## Crystals of space group P6/mmm: densities of states near the Fermi level

This entry gives densities of states near the Fermi level for 9 crystals of space group P6/mmm. The values come from r2SCAN calculations in VASP. Before these calculations, all structures had been relaxed with PBEsol. The mean atomic mass is not a calculated result. It follows from the formula.

\begin{tabular}{lrr}
\hline
crystal & mean atomic mass (u) & DOS within 0.2 eV of the Fermi level (states/eV per atom) \\
\hline
LaAg3Si2 & 86.45 & 0.39 \\
InNi & 86.76 & 0.47 \\
Hf4Al3 & 113.56 & 0.36 \\
Sc2Ta2Al3 & 76.11 & 0.54 \\
CoSi & 43.51 & 0.31 \\
YZn5 & 69.30 & 0.28 \\
YCo5 & 63.93 & 1.16 \\
LaZn5 & 77.63 & 0.36 \\
LaMn2Ni3 & 70.81 & 0.52 \\
\hline
\end{tabular}

There is no clear link between mean atomic mass and density of states near the Fermi level here. Density of states near the Fermi level ranges from 0.28 states/eV per atom for YZn5 to 1.16 states/eV per atom for YCo5.